**Table of minimum direct gaps for crystals of space group R3m that contain selenium**

For this exercise we computed the minimum direct gaps of 12 crystals of space group R3m that contain selenium with PBEsol, using FLEUR, and collected the results in the following table. The crystal structures used here had been relaxed beforehand with PBE+D3(BJ). Keep in mind that the mean atomic mass needs no calculation at all: the formula alone determines it.

| crystal | minimum direct gap (eV) | mean atomic mass (u) |
|---|---|---|
| Al2SeS | 2.354 | 41.2 |
| WSeS | 1.791 | 98.3 |
| MoSe2 | 1.542 | 84.6 |
| MoTeSe | 1.389 | 100.8 |
| Al2TeSe | 1.181 | 65.1 |
| InSbTeSe2 | 0.925 | 104.4 |
| GaSe | 0.672 | 74.3 |
| ScSbTeSe2 | 0.610 | 90.5 |
| GaInSeS | 0.444 | 73.9 |
| BiAsTeSe2 | 0.379 | 113.9 |
| GaInSe2 | 0.253 | 85.6 |
| Ga2TeSe | 0.223 | 86.5 |

- A plot of the mean atomic mass against the minimum direct gap would show the points scattered without a clear trend.
- The minimum direct gap is largest for Al2SeS, at 2.354 eV, and smallest for Ga2TeSe, at 0.223 eV.
- For the 4 crystals in the table that contain gallium, the minimum direct gap averages 0.398 eV. The other crystals have a mean minimum direct gap of 1.271 eV.